**Computed values for crystals that contain cadmium: bulk modulus and longitudinal speed of sound**

For 13 crystals that contain cadmium, the bulk modulus and longitudinal speed of sound were calculated with MACE-MPA-0, using MACE 0.3.16, and are collected in the table below.

```
crystal,bulk modulus (GPa),longitudinal speed of sound (km/s)
MgCdTe2 (I-42d),32.7,3.260
SrCaCd4Sb4 (C2/m),38.6,3.122
PrMgCd2 (Heusler),46.3,3.455
CdPdO2 (Pmna),122.4,4.770
Mn2CdTe3 (P-6m2),41.3,3.001
Zn2CdCuO4 (Pm),111.7,5.011
MgCdO2 (Pmmn),132.5,6.001
Mg5CdSe4S2 (Cm),47.4,4.652
MgAlGa3CdSe8 (R3m),60.3,4.138
GaCd2CuTe4 (Cm),37.8,3.215
La2Cd3Pt3 (Amm2),58.0,2.807
BaSrCd2As4O14 (P1),57.6,4.352
MgCd (P4/mmm),36.7,3.147
```

As a tendency, a higher bulk modulus goes with a higher longitudinal speed of sound. A few crystals may depart from it. An exception can be seen in La2Cd3Pt3 and MgCdTe2. With a bulk modulus of 58.0 GPa against 32.7 GPa, La2Cd3Pt3 has the higher bulk modulus, and still its longitudinal speed of sound is lower: 2.807 km/s against 3.260 km/s for MgCdTe2. The 4 crystals that contain oxygen have a mean bulk modulus of 106.0 GPa. For the others, the mean is 44.3 GPa.